The table below gives change in volume per atom, distance to the site's neighbours, substitution energy and gap between filled and empty levels for 13 point defects in crystals that contain hydrogen, all calculated with r2SCAN using VASP.

```
crystal    crystal structure                      defect  change in volume (%)  mean distance to neighbours (Å)  substitution energy (eV)  gap between filled and empty levels (eV)
CsRbH2                P4/mmm   K-doped, cell of 32 atoms                -1.908                             3.13                     0.133                                       2.8
KCuH3                 I4/mcm  Rb-doped, cell of 40 atoms                 1.961                             2.89                     0.161                                       0.0
BaH2                    Pnma  Sr-doped, cell of 24 atoms                -2.490                             2.69                     0.033                                       3.2
BaScGeH                P-6m2  Sr-doped, cell of 32 atoms                -1.075                             2.63                     0.022                                       0.2
SrAlSnH                 P3m1  Si-doped, cell of 36 atoms                -1.634                             2.50                     0.213                                       0.9
NaHO                  P2_1/m  Mg-doped, cell of 24 atoms                24.725                             2.43                    -0.360                                       0.0
CaH2CClO3               C2/m  Mg-doped, cell of 32 atoms                -3.322                             2.33                     2.154                                       3.8
CaH2                    Pnma  Cu-doped, cell of 24 atoms                -0.693                             2.24                     3.391                                       0.2
MnH4Cl2O2               C2/m   S-doped, cell of 36 atoms                -1.715                             2.20                     2.242                                       0.3
NaH                rock salt  Mg-doped, cell of 32 atoms                 0.012                             2.09                     1.800                                       0.0
KPTeH2O3                  Cm  Ge-doped, cell of 32 atoms                 2.105                             1.80                     1.639                                       0.0
SrCaOsH6               F-43m  Ru-doped, cell of 36 atoms                -0.278                             1.71                    -0.105                                       2.8
LiHF2                   R-3m   S-doped, cell of 32 atoms                 7.924                             1.44                     6.748                                       0.0
```

On the whole, change in volume per atom falls as gap between filled and empty levels rises in this table, with some exceptions. Ru-doped SrCaOsH6 does not fit the trend. Compared with S-doped MnH4Cl2O2, its gap between filled and empty levels is larger (2.8 eV against 0.3 eV), while its change in volume per atom is larger (-0.278 % against -1.715 %). The largest change in volume per atom in the table belongs to Mg-doped NaHO (24.725 %), the smallest to Mg-doped CaH2CClO3 (-3.322 %). For the defects, I used the neutral state and the pure elements as the source and sink of atoms.